The following table contains calculated values: the degree of spin polarisation near the Fermi level, maximum atomic spin moment and formation energy of 11 crystals that contain oxygen, obtained with PBE in VASP. Of the quantities listed, only the mean atomic mass is obtained from the formula rather than from the calculations. It should be kept in mind that such calculations do not establish whether every one of these crystals can be made. Some are known only on paper.

| crystal | structure | degree of spin polarisation (%) | max. spin moment of an atom (μB) | formation energy (eV/atom) | mean atomic mass (u) |
|---|---|---|---|---|---|
| Sm2TiAlO6 | R-3 | 100.0 | 5.3 | −3.19 | 47.16 |
| BaSrDyTaO6 | F-43m | 100.0 | 4.8 | −3.09 | 66.44 |
| MgFeO3 | R-3 | 100.0 | 1.7 | −1.81 | 25.63 |
| TiVO4 | Cmmm | 99.6 | 1.0 | −2.67 | 27.13 |
| VO2 | P4_2/mnm | 96.2 | 1.0 | −2.37 | 27.65 |
| NaNdZr2O6 | Fm-3m | 88.7 | 3.0 | −2.98 | 44.57 |
| SrZrFe2O6 | P4/mmm | 64.8 | 2.4 | −1.96 | 38.65 |
| Ba2TaCoO6 | P4/mmm | 57.9 | 2.4 | −2.48 | 61.05 |
| CoRePb2O6 | I4/m | 54.4 | 2.4 | −1.20 | 75.55 |
| MnFeSb2O6 | Cm | 52.9 | 3.8 | −1.30 | 45.03 |
| NbFePb2O6 | P4/mmm | 48.6 | 3.5 | −1.71 | 65.91 |

On the whole, the crystals with the higher formation energy are those with the lower degree of spin polarisation near the Fermi level. Not every pair follows this pattern. For MgFeO3 the formation energy is −1.81 eV/atom and for NaNdZr2O6 it is −2.98 eV/atom, so MgFeO3 has the higher formation energy, yet the degree of spin polarisation near the Fermi level of MgFeO3, 100.0 %, is higher than the 88.7 % of NaNdZr2O6. Comparing CoRePb2O6 with NbFePb2O6 yields one more exception: the formation energy is higher for CoRePb2O6 (−1.20 eV/atom) than for NbFePb2O6 (−1.71 eV/atom), but the degree of spin polarisation near the Fermi level of CoRePb2O6 (54.4 %) is higher than that of NbFePb2O6 (48.6 %).